## Maximum shift of a host atom and maximum gap near the Fermi level for a set of oxygen interstitials

Calculations with VASP at the PBEsol level have now been completed for 6 oxygen interstitials, and the table gives their maximum shift of a host atom and maximum gap near the Fermi level.

| crystal | crystal structure | defect | max. shift of a host atom (Å) | max. gap near the Fermi level (eV) |
|---|---|---|---|---|
| ZnO | wurtzite | O interstitial, cell of 37 atoms | 0.728 | 0.578 |
| MgTe | Imm2 | O interstitial, +0.5% biaxial strain in the (110) plane, cell of 33 atoms | 0.824 | 2.190 |
| Al2O3 | C2/m | O interstitial, cell of 31 atoms | 0.329 | 3.540 |
| SnO2 | P4_2/mnm | O interstitial, cell of 25 atoms | 0.726 | 0.953 |
| Ta2O5 | Cmmm | O interstitial, cell of 29 atoms | 0.724 | 2.128 |
| Li8TiO6 | P6_3cm | O interstitial, cell of 31 atoms | 0.942 | 3.758 |

Across these crystals, maximum gap near the Fermi level does not follow maximum shift of a host atom in any obvious way. Ranked by maximum gap near the Fermi level, the O interstitial in Li8TiO6 stands at the top with 3.758 eV and the O interstitial in ZnO at the bottom with 0.578 eV.